**Density, minimum optical phonon frequency and lattice parameter a across crystals of the NiAs type, computed values**

The table below lists the density, minimum optical phonon frequency and lattice parameter a of 12 crystals of the NiAs type, all calculated with LDA in CP2K.

\begin{tabular}{lrrr}
\hline
crystal & density (g/cm³) & min. optical phonon at Γ (cm⁻¹) & a (Å) \\
\hline
CdS & 6.1 & 60.0 & 3.7984 \\
NiS & 6.1 & 91.5 & 3.3881 \\
NiBi & 12.1 & 97.5 & 4.1046 \\
CoBi & 12.4 & 110.4 & 3.9765 \\
CoSe & 8.3 & 110.5 & 3.5362 \\
NiAs & 8.2 & 119.9 & 3.5854 \\
ZrTe & 7.9 & 131.3 & 3.6984 \\
NiSb & 9.0 & 137.5 & 3.9107 \\
FeP & 6.4 & 156.0 & 3.2511 \\
CoSb & 9.3 & 157.3 & 3.8183 \\
ZrSe & 7.5 & 173.5 & 3.4611 \\
MoP & 7.5 & 182.7 & 3.1863 \\
\hline
\end{tabular}

In the lattice parameter a column the two ends are NiBi and MoP: NiBi has the largest lattice parameter a with 4.1046 Å, and MoP the smallest lattice parameter a with 3.1863 Å. The density and the lattice parameter a broadly move together here. Where the density is higher, the lattice parameter a is mostly larger too. The tendency does not hold for CoSe and CdS. The density of CoSe is higher, 8.3 g/cm³ compared with 6.1 g/cm³, but its lattice parameter a, 3.5362 Å, is smaller than that of CdS, 3.7984 Å. Another exception appears when MoP is compared with NiS. Although MoP has the higher density of the two (7.5 g/cm³ versus 6.1 g/cm³), its lattice parameter a of 3.1863 Å is smaller than the value of 3.3881 Å found for NiS. A clear example of a group trend is NiAs 3.5854 Å, NiSb 3.9107 Å, NiBi 4.1046 Å: one element moves down its group, and with each step the lattice parameter a goes up.